## Crystals with the spinel structure: lattice parameter a, Poisson's ratio and elastic constant C11

This screening covers 13 crystals with the spinel structure. For each crystal, the lattice parameter a, Poisson's ratio and elastic constant C11 were computed at the MACE-MPA-0 level using MACE.

| crystal | a (Å) | Poisson's ratio | C11 (GPa) |
|---|---|---|---|
| Al2CuO4 | 8.17 | 0.331 | 240.98 |
| Mg2SiO4 | 8.18 | 0.224 | 285.51 |
| TiNi2O4 | 8.43 | 0.310 | 262.84 |
| Ga2CuO4 | 8.44 | 0.346 | 185.98 |
| Hf2SiN4 | 8.65 | 0.258 | 439.92 |
| In2CuO4 | 9.04 | 0.334 | 150.77 |
| ZnFe2Se4 | 10.24 | 0.282 | 90.81 |
| V2HgS4 | 10.41 | 0.331 | 98.97 |
| Co2CuTe4 | 10.75 | 0.313 | 111.82 |
| CuRh2Te4 | 11.07 | 0.373 | 110.39 |
| Lu2CdS4 | 11.14 | 0.350 | 86.81 |
| CaMn2Se4 | 11.21 | 0.450 | 60.75 |
| La2CdS4 | 11.79 | 0.362 | 68.82 |

Of all crystals listed, CaMn2Se4 has the highest Poisson's ratio (0.450). Mg2SiO4 has the lowest Poisson's ratio (0.224). Poisson's ratio and elastic constant C11 tend to move in opposite directions. Where the Poisson's ratio is higher, the elastic constant C11 is usually lower. The trend does not hold for Ga2CuO4 and ZnFe2Se4. Ga2CuO4 has a higher Poisson's ratio than ZnFe2Se4 (0.346 and 0.282). Its elastic constant C11 of 185.98 GPa is still higher than the 90.81 GPa of ZnFe2Se4. Consider Al2CuO4 0.331, Ga2CuO4 0.346, In2CuO4 0.334. Here one element is replaced by the next one down its group, but the Poisson's ratio does not follow a single trend.